Calculations with LDA in SIESTA provided the density, density of states near the Fermi level and Fermi velocity of the 9 crystals that contain bismuth in the table. Mean atomic masses were computed from the formula of each crystal and are not results of the calculations.

\begin{tabular}{lrrrr}
\hline
crystal & density (g/cm³) & mean atomic mass (u) & DOS within 0.2 eV of the Fermi level (states/eV per atom) & mean Fermi velocity (×10⁵ m/s) \\
\hline
GePbBiAs (R3m) & 8.4 & 141 & 0.322 & 10.6 \\
SiPbBiSb (R3m) & 7.8 & 142 & 0.335 & 9.8 \\
LiBi (R-3m) & 7.8 & 108 & 0.387 & 9.6 \\
PdBi2 (I4/mmm) & 12.1 & 175 & 0.392 & 9.2 \\
InIrBi (half-Heusler) & 12.6 & 172 & 0.447 & 7.0 \\
Mg2Bi (P6/mmm) & 5.7 & 86 & 0.484 & 9.6 \\
In2Bi (antifluorite) & 7.4 & 146 & 0.662 & 5.9 \\
BiI (CsCl type) & 9.1 & 168 & 0.777 & 8.1 \\
NbBiI (P3m1) & 8.9 & 143 & 1.161 & 2.6 \\
\hline
\end{tabular}

- Among the listed crystals, the density is highest for InIrBi (12.6 g/cm³) and lowest for Mg2Bi (5.7 g/cm³).
- For most pairs of crystals in the table, the one with the higher mean atomic mass also has the higher density.
- In2Bi and GePbBiAs do not follow this trend. In2Bi has the higher mean atomic mass (146 u against 141 u), but its density is lower (7.4 g/cm³ against 8.4 g/cm³).
- Since density is mean atomic mass over volume per atom, In2Bi is less dense than GePbBiAs despite its heavier atoms: they take up more room (32.59 Å³ against 27.82 Å³).